The table below lists the maximum gap near the Fermi level and maximum shift of a host atom of 12 point defects in crystals that contain selenium. All values were calculated with PBE+D3(BJ) in GPAW.

```
crystal,crystal structure,defect,max. gap near the Fermi level (eV),max. shift of a host atom (Å)
Ga2SeS,P6_3mc,"Se vacancy, −1.5% biaxial strain in the (0001) plane, cell of 31 atoms",0.5,0.251
SnSeS,P3m1,"F interstitial, cell of 28 atoms",0.3,1.698
GaSe,R3m,"Se interstitial, cell of 29 atoms",0.6,1.104
Ga4Te2SeS,P3m1,"H interstitial, cell of 33 atoms",0.5,0.726
Ga4TeSe3,P3m1,"Se-on-Te antisite, cell of 32 atoms",0.5,0.053
Ga7InSe8,P3m1,"In-on-Ga antisite (site 7 of 7), cell of 48 atoms",0.7,0.140
W3MoSe8,P-6m2,"Se vacancy (site 1 of 4), cell of 35 atoms",0.7,0.087
GaIn3Se4,P3m1,"Ga interstitial, cell of 33 atoms",0.5,0.199
WMoSe4,P-6m2,"Mo vacancy, cell of 23 atoms",0.2,0.069
Ga4TeSe2S,P3m1,"Te-on-Se antisite (site 1 of 2), cell of 32 atoms",0.5,0.056
ZrSe2,CdI2 type,"F interstitial, +0.75% biaxial strain in the (0001) plane, cell of 28 atoms",0.5,0.801
WSe2,P6_3/mmc,"Se vacancy, +0.8% biaxial strain in the (0001) plane, cell of 23 atoms",0.5,0.094
```

At 1.698 Å, the maximum shift of a host atom of the F interstitial in SnSeS is the largest in the table. At the other end stands the Se-on-Te antisite in Ga4TeSe3, with 0.053 Å. The maximum shift of a host atom and the maximum gap near the Fermi level show no clear relation in this table. Averaged over the 3 crystals that contain tungsten, the maximum shift of a host atom is 0.083 Å. For the remaining crystals the mean is 0.559 Å.